We look at 12 crystals that contain oxygen. The table gives their minimum optical phonon frequency, density and maximum zone-centre phonon frequency without LO shift. The values were calculated in UPET 0.3.1 with PET-OMAD-S. The mean atomic mass is not a calculated result. It follows from the formula.

```
crystal    structure  min. optical phonon at Γ (cm⁻¹)  density (g/cm³)  mean atomic mass (u)  max. phonon at Γ, no LO shift (cm⁻¹)
TaW3O8          P2/m                            88.91           10.682                  71.7                                   730
RhIrO4          Cmmm                           135.77            9.560                  59.9                                   742
CuAgO           Cmme                            20.65            6.991                  62.5                                   679
SrTi2PbO6     P4/mmm                          -123.76            6.784                  48.7                                   770
TiWH2O6           R3                         -1410.15            6.563                  33.0                                  1312
NbInO4          P2/c                           113.52            6.230                  45.3                                   779
MgSnO3           R-3                           148.44            5.592                  38.2                                   610
KNbO3           Amm2                           -41.85            4.645                  36.0                                   564
CaMgSi2O6        R-3                           174.33            3.226                  21.7                                   783
BNO4             I-4                           294.16            3.041                  14.8                                   973
Al2O3         Cmc2_1                           160.35            2.541                  20.4                                  1022
Si2P2O        Cmc2_1                           102.84            2.454                  26.8                                   880
```

Sort the crystals by mean atomic mass. The density then mostly grows as well. So a higher mean atomic mass tends to mean a higher density. MgSnO3 has a higher mean atomic mass than TiWH2O6 (38.2 u against 33.0 u). Yet its density is lower: 5.592 g/cm³ against 6.563 g/cm³. The volume per atom of MgSnO3 is 11.3 Å³, and that of TiWH2O6 is 8.3 Å³. Density is mean atomic mass over volume per atom. The larger volume more than makes up for the heavier atoms, so MgSnO3 is the less dense of the two.

Look at the signs in the table. A negative frequency here is really an imaginary one. An imaginary frequency means that the structure is not stable in this form.